### Calculated mean nearest-neighbour distance and surface energy of films with (11-20) faces

For 10 films with (11-20) faces, we worked out the mean nearest-neighbour distance and surface energy. The method was EAM, and the program was LAMMPS. The table shows the values.

\begin{tabular}{lrrrr}
\hline
crystal & crystal structure & film & mean nearest-neighbour distance (Å) & surface energy (J/m²) \\
\hline
NiAg(11-20) & WC type & 8.1 Å & 2.541 & 1.16 \\
Co2Ni3Cu2(11-20) & R3m & 5.0 Å & 2.466 & 2.01 \\
Cu(11-20) & hcp & 3.8 Å & 2.495 & 2.17 \\
FeNi(11-20) & WC type & 7.4 Å & 2.434 & 1.82 \\
Al4NiCu2(11-20) & R3m & 5.5 Å & 2.566 & 1.27 \\
CoNiPt(11-20) & P3m1 & 6.5 Å & 2.496 & 2.47 \\
AlNi(11-20) & R-3m & 9.5 Å & 2.468 & 1.72 \\
Zr(11-20) & hcp & 4.8 Å & 3.024 & 1.67 \\
Al3Ni2(11-20) & P-3m1 & 8.0 Å & 2.420 & 1.59 \\
Ru(11-20) & hcp & 8.2 Å & 2.646 & 3.16 \\
\hline
\end{tabular}

The surface energy is highest for Ru(11-20), at 3.16 J/m². It is lowest for NiAg(11-20), at 1.16 J/m². For these crystals, the surface energy does not follow the mean nearest-neighbour distance in any clear way. The 7 crystals that contain nickel have a mean surface energy of 1.72 J/m². For the rest, the mean is 2.33 J/m².